### Crystals that contain zinc compared by mean nearest-neighbour distance and effective electron mass

Given: the mean nearest-neighbour distance and effective electron mass of 18 crystals that contain zinc, as calculated with vdW-DF-C09 in SIESTA.

\begin{tabular}{lrr}
\hline
crystal & mean nearest-neighbour distance (Å) & electron mass (mₑ) \\
\hline
Zn2HgTe3 (I-4m2) & 2.7053 & 0.036 \\
ZnTe (zinc blende) & 2.6596 & 0.081 \\
Zn3TeSe2 (I-4m2) & 2.5114 & 0.084 \\
Zn2SeS (P3m1) & 2.3483 & 0.129 \\
MgZn5Te3S3 (P31m) & 2.4253 & 0.131 \\
MgZn2SeS2 (P3m1) & 2.3954 & 0.163 \\
ZnS (P6\_3mc) & 2.3408 & 0.170 \\
Mg2Zn4Te3S3 (Cm) & 2.4364 & 0.180 \\
CaZn2CdO4 (Amm2) & 2.0243 & 0.210 \\
Mg4Zn2Te3S3 (Cm) & 2.4717 & 0.211 \\
Zn2GeO4 (spinel) & 1.8960 & 0.219 \\
Li2ZnSnS4 (I-42m) & 2.3788 & 0.256 \\
Mg3ZnGe2O8 (R-3m) & 1.8884 & 0.280 \\
TiZnO3 (I4/mcm) & 1.9741 & 0.299 \\
Sr2ZnN2 (I4/mmm) & 2.1138 & 0.328 \\
KZnF3 (cubic perovskite) & 2.1987 & 0.439 \\
KNaZn2F6 (Fm-3m) & 2.1841 & 0.451 \\
SrCaZnWO6 (Pc) & 2.0383 & 1.998 \\
\hline
\end{tabular}

Where the mean nearest-neighbour distance is larger, the effective electron mass tends to be smaller. An exception: Mg4Zn2Te3S3 has a larger mean nearest-neighbour distance than Zn2SeS (2.4717 Å against 2.3483 Å), and still its effective electron mass of 0.211 mₑ is larger than that of Zn2SeS, 0.129 mₑ. The tendency fails for KZnF3 and Zn2GeO4 too. With 2.1987 Å against 1.8960 Å, the mean nearest-neighbour distance of KZnF3 is larger, yet its effective electron mass, 0.439 mₑ, is larger than the 0.219 mₑ found for Zn2GeO4. The mean nearest-neighbour distance of CaZn2CdO4, 2.0243 Å, is close to that of SrCaZnWO6, 2.0383 Å. The effective electron mass is not: 0.210 mₑ for CaZn2CdO4, 1.998 mₑ for SrCaZnWO6.